Crystals that contain copper compared by shear modulus and Debye temperature

The table lists the shear modulus and Debye temperature of 13 crystals that contain copper, all calculated with SevenNet-0 in SevenNet.

| crystal | structure | shear modulus (GPa) | elastic Debye temperature (K) |
|---|---|---|---|
| Cs2CuAuO2 | C2/m | 7 | 122.47 |
| CuAgHgSnSe4 | Aem2 | 8 | 127.53 |
| In6Co2CuAu3 | P2/m | 17 | 162.68 |
| ZnCu2PbS4 | I-42m | 15 | 207.27 |
| CuAgSi4As6 | Cm | 15 | 214.56 |
| MgCu2SiSe2S2 | Fmm2 | 20 | 272.63 |
| Zn2CdCuO4 | Pm | 25 | 298.26 |
| TaNb2Al7Cu2 | Cm | 38 | 338.41 |
| Al2NiCu | P3m1 | 36 | 366.15 |
| CoNiCu2 | Imm2 | 55 | 367.69 |
| NbCuO3 | R-3c | 56 | 456.26 |
| NdCuO3 | cubic perovskite | 82 | 490.81 |
| YCuO3 | cubic perovskite | 82 | 549.24 |

Crystals with a higher shear modulus tend to have a higher Debye temperature as well, though not in every case. The trend fails for In6Co2CuAu3 and CuAgSi4As6. In6Co2CuAu3 leads in shear modulus, 17 GPa to 15 GPa, and yet its Debye temperature of 162.68 K is lower than the 214.56 K of CuAgSi4As6.